The table below lists mean nearest-neighbour distance and surface energy for 11 films with (11-20) faces, all calculated with r2SCAN+SOC in the unnamed plane-wave code.

\begin{tabular}{lrrrr}
\hline
crystal & crystal structure & film & mean nearest-neighbour distance (Å) & surface energy (J/m²) \\
\hline
Zr2S(11-20) & CdI2 type & 14.1 Å & 2.56 & 1.74 \\
KYF4(11-20) & R-3m & 8.1 Å & 2.25 & 0.47 \\
V6Mo(11-20) & R-3 & 11.1 Å & 2.48 & 3.09 \\
SrAlGe(11-20) & P-6m2 & 8.6 Å & 2.76 & 0.88 \\
Mg2PtSn(11-20) & P6\_3/mmc & 11.5 Å & 2.68 & 0.89 \\
AgPtBi2(11-20) & P-3m1 & 8.9 Å & 2.78 & 0.64 \\
BaPdAs(11-20) & P-6m2 & 4.3 Å & 2.64 & 0.82 \\
Si6GeC(11-20) & R3m & 9.2 Å & 2.17 & 1.35 \\
BaAgP(11-20) & P6\_3/mmc & 11.1 Å & 2.75 & 0.84 \\
Ga4BSb2As3(11-20) & R3m & 6.0 Å & 2.39 & 0.69 \\
MoP(11-20) & WC type & 4.9 Å & 2.40 & 2.34 \\
\hline
\end{tabular}

The mean nearest-neighbour distance ranges from 2.17 Å for Si6GeC(11-20) to 2.78 Å for AgPtBi2(11-20). In this set, the mean nearest-neighbour distance does not follow the surface energy in any recognizable way.